For 10 crystals of three elements I calculated the band gaps with HSE06 in VASP 6.6.1. The results are in the table that follows. The crystal structures were relaxed beforehand with r2SCAN. The column with the mean atomic mass comes from the formula alone.

| crystal | structure | mean atomic mass (u) | band gap (eV) |
|---|---|---|---|
| Nb6AlSb | F4_132 | 88.3 | 0.0 |
| In3As2P | Imm2 | 87.5 | 0.7 |
| MgSnAs2 | P3m1 | 73.2 | 0.0 |
| Al2TeSe4 | I4/m | 71.1 | 2.2 |
| ScNiAs | half-Heusler | 59.5 | 0.7 |
| Ge2SnN4 | R3m | 45.7 | 2.3 |
| ZnCu2O4 | I4_1/a | 36.6 | 1.9 |
| NbVO5 | C2/m | 32.0 | 2.2 |
| GaAl3N4 | R3m | 25.8 | 4.2 |
| AlB4N5 | R3m | 14.0 | 4.2 |

The 3 crystals that contain nitrogen have a mean band gap of 3.6 eV. For the others the mean is 1.1 eV. In general, a higher mean atomic mass goes with a smaller band gap in this set, with some exceptions. I find that Al2TeSe4 and ZnCu2O4 break the tendency. Al2TeSe4 has the higher mean atomic mass (71.1 u to 36.6 u), while its band gap, 2.2 eV, is larger than that of ZnCu2O4, 1.9 eV.